For 8 crystals of space group F-43m, the density and transverse speed of sound given here were obtained from calculations with LDA, performed in GPAW 26.7.0.

| crystal | density (g/cm³) | transverse speed of sound (km/s) |
|---|---|---|
| TaW2Mo | 17.13 | 2.8 |
| TaNbW2 | 16.58 | 2.3 |
| TaMnAlIr | 13.92 | 3.1 |
| LiMgRhSn | 6.77 | 2.7 |
| BaSrZrSnO6 | 6.50 | 3.9 |
| BaSrNbAlO6 | 6.20 | 4.4 |
| BaSrZrTiO6 | 5.94 | 4.3 |
| TiSiO4 | 1.91 | 3.7 |

As a rule, though with some deviations, the crystals whose density is higher are those whose transverse speed of sound is lower. A counterexample is provided by BaSrNbAlO6 and TiSiO4. With a density of 6.20 g/cm³, BaSrNbAlO6 exceeds the 1.91 g/cm³ of TiSiO4 in this respect, yet its transverse speed of sound is higher: 4.4 km/s, as opposed to 3.7 km/s for TiSiO4. Computations of this nature leave open whether every one of these crystals can be produced, and a number of them remain theoretical.